The table lists the static permittivity and elastic constant C11 of 18 crystals that contain magnesium, calculated with PBE in VASP.

<table>
<tr><th>crystal</th><th>static relative permittivity</th><th>C11 (GPa)</th></tr>
<tr><td>BaMgSe2 (R-3m)</td><td>18</td><td>65.8</td></tr>
<tr><td>BaMg2As2 (P-3m1)</td><td>17</td><td>86.7</td></tr>
<tr><td>MgZrO3 (R-3)</td><td>17</td><td>274.1</td></tr>
<tr><td>Mg4TiN4 (P-43m)</td><td>16</td><td>241.9</td></tr>
<tr><td>MgHfO3 (R-3)</td><td>15</td><td>289.9</td></tr>
<tr><td>SrMg2P2 (P-3m1)</td><td>14</td><td>109.9</td></tr>
<tr><td>MgZnGe2O6 (R3)</td><td>14</td><td>329.2</td></tr>
<tr><td>MgGeO3 (R32)</td><td>12</td><td>303.1</td></tr>
<tr><td>MgZnGa4O8 (F-43m)</td><td>11</td><td>226.9</td></tr>
<tr><td>Mg2SiSnO6 (R3)</td><td>11</td><td>332.9</td></tr>
<tr><td>MgCdS2 (R3m)</td><td>8</td><td>85.3</td></tr>
<tr><td>MgZnO2 (P3m1)</td><td>8</td><td>190.7</td></tr>
<tr><td>MgZnO2 (I-42d)</td><td>8</td><td>147.2</td></tr>
<tr><td>Mg4TeSe2S (P3m1)</td><td>8</td><td>65.8</td></tr>
<tr><td>Mg4TeSeS2 (P3m1)</td><td>8</td><td>69.3</td></tr>
<tr><td>Mg3Se2S (I-4m2)</td><td>7</td><td>77.8</td></tr>
<tr><td>MgO (wurtzite)</td><td>6</td><td>191.9</td></tr>
<tr><td>Mg4Al6SO12 (I-43m)</td><td>6</td><td>142.1</td></tr>
</table>

In this table, the elastic constant C11 and the static permittivity show no clear relation. For the 10 crystals that contain oxygen, the mean elastic constant C11 comes to 242.8 GPa. The remaining crystals average 100.3 GPa.